In this example we look at 14 crystals of space group P-6m2 that contain iridium. For each of them the table gives the density, mean nearest-neighbour distance and density of states near the Fermi level, all calculated with r2SCAN using VASP 6.6.1.

| crystal | density (g/cm³) | mean nearest-neighbour distance (Å) | DOS within 0.2 eV of the Fermi level (states/eV per atom) |
|---|---|---|---|
| SrIr2PbO6 | 9.41 | 2.18 | 0.460 |
| Mn6NiIr | 11.02 | 2.40 | 0.758 |
| Mn6PtIr | 12.92 | 2.40 | 0.717 |
| Co6NiIr | 11.16 | 2.47 | 0.765 |
| Al6CuIr | 5.70 | 2.49 | 0.302 |
| Cu6RhIr | 11.47 | 2.57 | 0.824 |
| IrRu3 | 15.02 | 2.64 | 0.738 |
| IrRu7 | 13.69 | 2.64 | 0.747 |
| Ir3Ru7 | 15.47 | 2.65 | 0.840 |
| Pt6RhIr | 20.15 | 2.72 | 1.771 |
| NbIr6Mo | 19.00 | 2.72 | 0.458 |
| TiNbIr6 | 18.35 | 2.72 | 0.492 |
| NbIr6W | 20.21 | 2.73 | 0.435 |
| TaNbIr6 | 19.91 | 2.74 | 0.349 |

Of all the crystals listed, NbIr6W has the highest density (20.21 g/cm³) and Al6CuIr the lowest (5.70 g/cm³). As a rule of thumb for this table, a higher density mostly comes with a larger mean nearest-neighbour distance, even if not every pair of crystals follows it. An exception can be found in Mn6PtIr and Al6CuIr. With 12.92 g/cm³, Mn6PtIr has a higher density than Al6CuIr with 5.70 g/cm³, yet its mean nearest-neighbour distance (2.40 Å) is smaller than the mean nearest-neighbour distance of Al6CuIr (2.49 Å). Among the crystals listed, 4 contain niobium. Their density averages 19.37 g/cm³, compared with 12.60 g/cm³ for the others.